This table gives lattice parameters a for 7 crystals of space group P-4. They were computed in UPET 0.3.1 at the PET-OMat-S+D3(BJ) level. Mean atomic masses come from the formulas, not from the calculations.

| crystal | mean atomic mass (u) | a (Å) |
|---|---|---|
| V2WMoO10 | 39 | 6.7340 |
| Na6AsPS8 | 31 | 6.8747 |
| TaNb2VO10 | 41 | 6.9049 |
| AlAsSe2S2 | 54 | 6.0890 |
| TaNb2PO10 | 40 | 6.6256 |
| TaNb2BiO10 | 53 | 6.9874 |
| TaNb2AsO10 | 43 | 6.7764 |

At 6.9874 Å, the lattice parameter a of TaNb2BiO10 is the largest in the table. The smallest is that of AlAsSe2S2, at 6.0890 Å. Here the mean atomic mass shows no consistent relation to the lattice parameter a.